**Calculated values: mean nearest-neighbour distance and formation energy of crystals that contain tungsten**

We calculated the mean nearest-neighbour distance and formation energy of 14 crystals that contain tungsten with PET-MAD-S 1.6 in UPET 0.3.1. The table collects the results. The mean atomic mass is not computed but derived from the chemical formula.

| crystal | structure | mean atomic mass (u) | mean nearest-neighbour distance (Å) | formation energy (eV/atom) |
|---|---|---|---|---|
| TaW | Fd-3m | 182.4 | 2.7972 | -0.07 |
| TaW2 | P-3m1 | 182.9 | 2.7680 | -0.07 |
| Nb2W3Mo | P3m1 | 138.9 | 2.7656 | -0.04 |
| WSiGe | Pmmn | 94.9 | 2.6187 | -0.07 |
| TaW3Si8 | Cmmm | 79.8 | 2.6072 | -0.32 |
| W2MoSi5Ge | P1 | 75.2 | 2.5559 | -0.22 |
| VW2MoSi8 | P2/m | 61.6 | 2.5518 | -0.38 |
| TaWSi | Ima2 | 131.0 | 2.5473 | -0.39 |
| ZrWC | P4_2/mcm | 95.7 | 2.4269 | 0.08 |
| Ta4WC5 | R-3m | 96.8 | 2.2134 | -0.54 |
| WN | NiAs type | 98.9 | 2.1818 | -0.28 |
| NbW3CN3 | P3m1 | 87.3 | 2.1734 | -0.42 |
| WMo3N4 | Fmm2 | 66.0 | 2.1677 | -0.38 |
| Zr2HfW3N6 | P3 | 83.0 | 2.1044 | -1.08 |

As a tendency, a higher formation energy is found together with a larger mean nearest-neighbour distance. One exception is TaW3Si8, whose mean nearest-neighbour distance (2.6072 Å) is larger than that of ZrWC (2.4269 Å) while its formation energy (-0.32 eV/atom) is lower than that of ZrWC (0.08 eV/atom).

These calculations do not show whether all of these crystals can be made, and some exist only on paper.